Using PBEsol in GPAW 26.7.0, we calculated the mean nearest-neighbour distance, work function and density of states near the Fermi level of 13 films that contain tin, and the results are listed below.

```
crystal          crystal structure                    film  mean nearest-neighbour distance (Å)  work function (eV)  DOS within 0.2 eV of the Fermi level (states/eV per atom)
Li5Sn2(0001)                  R-3m                   6.6 Å                                2.707                 2.8                                                       0.43
Sc3Sn(111)              Cu3Au type                  10.3 Å                                3.124                 3.7                                                       1.88
CrSn2(0001)                 P6_222                   5.0 Å                                2.809                 4.2                                                       0.64
AlCu2Sn(10-10)                   –  7 Å, Al at the surface                                2.476                 4.3                                                       0.44
CuAuSn2(10-10)                   –  7 Å, Sn at the surface                                2.638                 4.3                                                       0.53
SnSb(001)                        –  9 Å, Sn at the surface                                2.972                 4.3                                                       0.59
Al3Sn(100)                  I4/mmm                   8.5 Å                                2.894                 4.3                                                       0.50
Ta2AlGa4Sn(100)                  –  8 Å, Sn at the surface                                2.700                 4.4                                                       0.37
CuAuSnBi(11-20)               P3m1                   4.4 Å                                2.581                 4.4                                                       0.49
Tl2NiSnTe4(100)              I-42m                   4.2 Å                                2.745                 4.6                                                       0.88
Ga2SnSb3(001)                    –  9 Å, Ga at the surface                                2.857                 4.6                                                       0.57
CuSnO2(100)                 P4/nmm                   5.7 Å                                2.024                 4.8                                                       0.40
Si2Ge2SnC(010)                Imm2                   5.8 Å                                2.234                 4.9                                                       0.35
```

Of all entries, Sc3Sn(111) has the largest mean nearest-neighbour distance at 3.124 Å, and CuSnO2(100) has the smallest mean nearest-neighbour distance at 2.024 Å. A larger mean nearest-neighbour distance mostly comes with a higher density of states near the Fermi level in this table, though not in every case. Counterexample: Al3Sn(100), mean nearest-neighbour distance 2.894 Å, density of states near the Fermi level 0.50 states/eV per atom, against Tl2NiSnTe4(100), mean nearest-neighbour distance 2.745 Å, density of states near the Fermi level 0.88 states/eV per atom. The mean nearest-neighbour distance is larger for Al3Sn(100), the density of states near the Fermi level lower.